**Crystals of four elements: calculated volume per atom and formation energy**

For 15 crystals of four elements, the volume per atom and formation energy were calculated with SIESTA 5.4.2 at the optB88-vdW level. The results are given in the table.

```
crystal,structure,volume per atom (Å³),formation energy (eV/atom)
Ga2Tl2Se3S,P3m1,28.5,-0.37
KLaZr2O6,P4/mmm,14.3,-3.67
CdHgSeS,R3m,28.3,-0.52
LiLu4GaS8,F-43m,23.1,-1.97
Zr3Cu3AuPb2,P-62m,19.4,-0.12
Sc2NiSnO6,P-6m2,12.2,-2.50
CoNiPdSi6,Imm2,14.5,-0.23
Zr2Te2SeS,P3m1,27.6,-1.33
Ti3NbSi2C2,Pmm2,14.1,-0.33
Ti3Ir3SiGe2,P3,15.5,-0.75
Ba2ZrPbO6,I4/m,15.8,-2.85
YScAl2O6,P-3m1,11.3,-3.59
GaBiTeSe2,Cm,31.3,-0.38
Cs3NbAl2C3,P-62m,22.9,0.24
HfNbW4C6,P3m1,11.1,-0.20
```

From the values obtained, no clear connection between the volume per atom and the formation energy is found. Averaged over the 4 crystals that contain selenium, the volume per atom is 28.9 Å³. For the remaining crystals, the average is 15.8 Å³.

It should be kept in mind that the synthesis of all these crystals is not demonstrated by such calculations, and some are known only on paper.